**Tabulated band gap, density and mean nearest-neighbour distance of crystals that contain bromine**

Calculations with rev-vdW-DF2, carried out in VASP, provide the band gap, density and mean nearest-neighbour distance of the 8 crystals that contain bromine listed below. It should be kept in mind that the mean atomic mass follows from the composition and was not calculated.

```
crystal	structure	mean atomic mass (u)	band gap (eV)	density (g/cm³)	mean nearest-neighbour distance (Å)
TlBr	CsCl type	142.1	1.808	7.543	3.438
Ga2AsBr	R3m	73.6	1.157	4.322	2.563
PtBrCl	Cc	103.5	0.671	6.811	2.375
TiMnIr2Br12	C2	90.4	0.430	5.528	2.504
CuBrCl	Imm2	59.6	0.000	3.841	2.311
AlCuPBr	R3m	50.4	0.000	4.030	2.368
Ge4Sb3Br3	P2_1/m	89.6	0.000	5.107	2.674
TiBr3	R-3	71.9	0.000	4.453	2.574
```

The data indicate that band gap and mean atomic mass tend to increase together. A larger band gap is mostly accompanied by a higher mean atomic mass. The tendency is not followed by Ga2AsBr and TiMnIr2Br12. Here Ga2AsBr has the larger band gap, 1.157 eV compared with 0.430 eV, while its mean atomic mass of 73.6 u is lower than the value of 90.4 u for TiMnIr2Br12.